# Calculated values of formation energy, volume per atom and band gap for crystals that contain bromine

The table below gives the formation energy, volume per atom and band gap for 14 crystals that contain bromine. All values were obtained from r2SCAN calculations carried out in the unnamed code.

| crystal | formation energy (eV/atom) | volume per atom (Å³) | band gap (eV) |
|---|---|---|---|
| InAgPBr (P2/m) | −0.2784 | 22.746 | 0.000 |
| Zn6As3BrCl2 (P31m) | −0.5175 | 24.694 | 0.000 |
| In4BrCl3 (Cm) | −0.9412 | 30.459 | 1.389 |
| NbGaBr6 (R-3) | −1.0231 | 31.651 | 0.778 |
| Cs2AuPBr6 (P4/mmm) | −1.0812 | 31.913 | 0.000 |
| CsNaPdI2Br4 (I-4m2) | −1.0867 | 34.831 | 0.643 |
| Cs2HgPBr6 (P4/mmm) | −1.1483 | 33.402 | 0.000 |
| RbNaCuBr4 (I-4m2) | −1.2188 | 36.458 | 0.325 |
| CsGeBr3 (Pnma) | −1.3095 | 34.704 | 2.888 |
| CsKPdBr4 (Pmmm) | −1.4710 | 38.501 | 1.548 |
| Cs2PdBr4 (P4/mmm) | −1.5005 | 42.861 | 1.696 |
| Cs2V2I3Br3 (P-3m1) | −1.5659 | 37.114 | 1.539 |
| Cs3Na2Br5 (I4/mmm) | −1.9170 | 41.350 | 4.296 |
| CsBaBr3 (Pnma) | −2.4489 | 41.810 | 5.023 |

The band gap and the formation energy are inversely correlated: where the band gap is larger, the formation energy is usually lower. This trend is not without exceptions. In4BrCl3 has a larger band gap than Cs2HgPBr6 (1.389 eV against 0.000 eV), yet its formation energy is higher (−0.9412 eV/atom against −1.1483 eV/atom). For the 3 crystals that contain phosphorus, we obtain a mean band gap of 0.000 eV, while the rest average 1.830 eV.